Below are outward shift of the neighbours, maximum shift of a host atom and defect formation energy of 10 point defects in crystals that contain indium. All values were calculated with PET-OMat-S in UPET.

\begin{tabular}{lrrrrr}
\hline
crystal & crystal structure & defect & mean outward shift of neighbours (Å) & max. shift of a host atom (Å) & defect formation energy (eV) \\
\hline
MgIn2S4 & spinel & In vacancy, cell of 27 atoms & 0.170 & 0.90 & 3.9 \\
In2Ag & I4/mcm & In vacancy, cell of 23 atoms & 0.133 & 0.27 & 0.4 \\
ScIn3O6 & R3 & In vacancy (site 1 of 3), cell of 29 atoms & 0.247 & 0.32 & 8.1 \\
Ga2InAsP2 & Imm2 & Ga-on-In antisite, cell of 30 atoms & -0.135 & 0.14 & -0.3 \\
Ga2In3Sb2P3 & R3m & Ga-on-In antisite (next to 4 Sb), cell of 30 atoms & -0.134 & 0.17 & -0.4 \\
Ga2InN3 & P3m1 & N vacancy (site 2 of 6), cell of 35 atoms & -0.002 & 0.08 & 2.8 \\
ZnIn2O4 & spinel & Zn-on-In antisite, cell of 28 atoms & -0.032 & 0.06 & 1.9 \\
AlIn3O6 & R3 & Al vacancy, cell of 39 atoms & 0.258 & 0.29 & 12.0 \\
Al3Ga2InN6 & Cm & N vacancy (next to 3 Al and 1 Ga), cell of 35 atoms & 0.026 & 0.06 & 4.1 \\
In2TeSe & R-3m & In vacancy, cell of 27 atoms & 0.077 & 0.19 & 0.3 \\
\hline
\end{tabular}

The 4 crystals that contain gallium have a mean maximum shift of a host atom of 0.11 Å, the rest 0.34 Å. A larger outward shift of the neighbours generally goes with a larger maximum shift of a host atom here, though not in every case. The N vacancy in Al3Ga2InN6 and the Ga-on-In antisite in Ga2In3Sb2P3 go against this: the N vacancy in Al3Ga2InN6 has the larger outward shift of the neighbours (0.026 Å against −0.134 Å) but the smaller maximum shift of a host atom (0.06 Å against 0.17 Å). Each defect is neutral, and its energy is for atoms exchanged with the pure elements.